Calculations with PBEsol in Quantum ESPRESSO 7.5 were performed for 10 crystals that contain magnesium, and the resulting band gaps are collected in the table below. All calculations were performed on structures previously relaxed with r2SCAN. The mean atomic mass is determined by the formula alone and does not come from the calculations.

\begin{tabular}{lrrr}
\hline
crystal & structure & mean atomic mass (u) & band gap (eV) \\
\hline
MgF2 & rutile & 21 & 7.034 \\
MgF2 & fluorite & 21 & 6.292 \\
MgV2O6 & Fm-3m & 25 & 0.000 \\
Mg4HfSiO8 & C2/m & 31 & 3.360 \\
YMg2NbO6 & Cc & 33 & 3.461 \\
Mg5HgO6 & P4/mmm & 35 & 0.000 \\
MgAl2In2CdS8 & Imm2 & 48 & 1.764 \\
MgZnIN & R3m & 58 & 0.000 \\
Mg2PdPt & Heusler & 88 & 0.000 \\
Y2MgAu2Sn & P3m1 & 119 & 0.000 \\
\hline
\end{tabular}

For most entries, a higher mean atomic mass is accompanied by a smaller band gap. MgAl2In2CdS8 and MgV2O6 run against this tendency. Although MgAl2In2CdS8 has the higher mean atomic mass (48 u, compared with 25 u for MgV2O6), its band gap of 1.764 eV is larger than the 0.000 eV of MgV2O6.